The table covers 8 films with (100) faces. Their mean nearest-neighbour distance, surface energy and electron affinity were obtained from calculations with PBE in the unnamed code.

| crystal | crystal structure | film | mean nearest-neighbour distance (Å) | surface energy (J/m²) | electron affinity (eV) |
|---|---|---|---|---|---|
| Al2O3(100) | C2/m | 17.4 Å | 1.800 | 0.6 | 2.6 |
| HfWO4(100) | Pmn2_1 | 4.6 Å | 1.962 | 1.6 | 2.7 |
| Y2ScInN4(100) | I4/mmm | 9.5 Å | 2.272 | 0.9 | 3.0 |
| HfO2(100) | Pca2_1 | 5.3 Å | 1.999 | 1.1 | 3.1 |
| HfNbO4(100) | Pmmn | 7.1 Å | 2.005 | 0.7 | 3.1 |
| Al4GaP5(100) | Imm2 | 3.9 Å | 2.301 | 0.7 | 3.7 |
| Ga3As2P(100) | I-4m2 | 10.0 Å | 2.421 | 0.6 | 4.1 |
| Sr2HfRuO6(100) | I4/m | 8.5 Å | 2.074 | 1.2 | 4.2 |

Sr2HfRuO6(100) has the largest electron affinity in the table (4.2 eV), and Al2O3(100) has the smallest electron affinity (2.6 eV). A larger mean nearest-neighbour distance mostly goes with a larger electron affinity. Al4GaP5(100) and Sr2HfRuO6(100) do not follow this: Al4GaP5(100) has the larger mean nearest-neighbour distance (2.301 Å against 2.074 Å), but its electron affinity is smaller (3.7 eV against 4.2 eV).